Here we look at 12 crystals of space group Fm-3m. For each one, PBE calculations in SIESTA gave the density and volume per atom shown in the table.

```json
[
  {"crystal": "Cs2ScInBr6", "density (g/cm³)": 3.9, "volume per atom (Å³)": 38.36},
  {"crystal": "NaSr2OsS6", "density (g/cm³)": 4.1, "volume per atom (Å³)": 23.37},
  {"crystal": "Cs2RbInF6", "density (g/cm³)": 4.3, "volume per atom (Å³)": 22.20},
  {"crystal": "TiTl2AgF6", "density (g/cm³)": 6.0, "volume per atom (Å³)": 18.67},
  {"crystal": "K2AgWF6", "density (g/cm³)": 4.4, "volume per atom (Å³)": 18.35},
  {"crystal": "ZrTaF6", "density (g/cm³)": 4.4, "volume per atom (Å³)": 18.07},
  {"crystal": "Rb2MnF6", "density (g/cm³)": 3.5, "volume per atom (Å³)": 17.72},
  {"crystal": "In6IrSi2O8", "density (g/cm³)": 6.6, "volume per atom (Å³)": 15.73},
  {"crystal": "CaMoPb2O6", "density (g/cm³)": 7.4, "volume per atom (Å³)": 14.56},
  {"crystal": "Ba2ZrRuO6", "density (g/cm³)": 6.6, "volume per atom (Å³)": 14.08},
  {"crystal": "Sr2ZrTiO6", "density (g/cm³)": 5.1, "volume per atom (Å³)": 13.33},
  {"crystal": "BaSrRu2O6", "density (g/cm³)": 6.7, "volume per atom (Å³)": 12.91}
]
```

The highest density in the table belongs to CaMoPb2O6 (7.4 g/cm³), the lowest to Rb2MnF6 (3.5 g/cm³). In most cases a crystal with a larger volume per atom than another has a lower density. Not every pair follows this. For Cs2RbInF6 and Rb2MnF6 the volume per atom is 22.20 Å³ and 17.72 Å³, and the density is 4.3 g/cm³ and 3.5 g/cm³, so Cs2RbInF6 has the larger volume per atom but the higher density. Density is mean atomic mass over volume per atom. For Cs2RbInF6 the mass is 58.0 u and for Rb2MnF6 it is 37.8 u, so Cs2RbInF6 ends up denser even though its volume per atom is larger. A similar volume per atom does not mean a similar density. TiTl2AgF6 and K2AgWF6 have a volume per atom of 18.67 Å³ and 18.35 Å³, but a density of 6.0 g/cm³ and 4.4 g/cm³. Averaged over the 5 crystals that contain oxygen, the density is 6.5 g/cm³. The remaining crystals average 4.4 g/cm³.